Below are the density and mean nearest-neighbour distance of 6 crystals of three elements. They were calculated with PBEsol. The program was VASP. The column for mean atomic mass needs no calculation. It is taken from the chemical formula.

| crystal | structure | density (g/cm³) | mean nearest-neighbour distance (Å) | mean atomic mass (u) |
|---|---|---|---|---|
| Au8SO3 | P-42m | 12.355 | 2.054 | 138.0 |
| Hf3SiO8 | C2/m | 8.606 | 1.910 | 57.6 |
| ErZrC4 | Pmmm | 8.311 | 1.887 | 51.1 |
| Na5LiSb2 | P4/mmm | 3.031 | 3.184 | 45.7 |
| Ti3NbN4 | Cmmm | 6.312 | 2.108 | 36.6 |
| Li2BrCl | R-3m | 2.979 | 2.598 | 32.3 |

The largest mean nearest-neighbour distance belongs to Na5LiSb2. The smallest mean nearest-neighbour distance belongs to ErZrC4. Crystals with a higher density mostly have a smaller mean nearest-neighbour distance. Au8SO3 and ErZrC4 form an exception. Au8SO3 has the higher density of the two, with 12.355 g/cm³ against 8.311 g/cm³. Its mean nearest-neighbour distance, however, is larger, with 2.054 Å against 1.887 Å.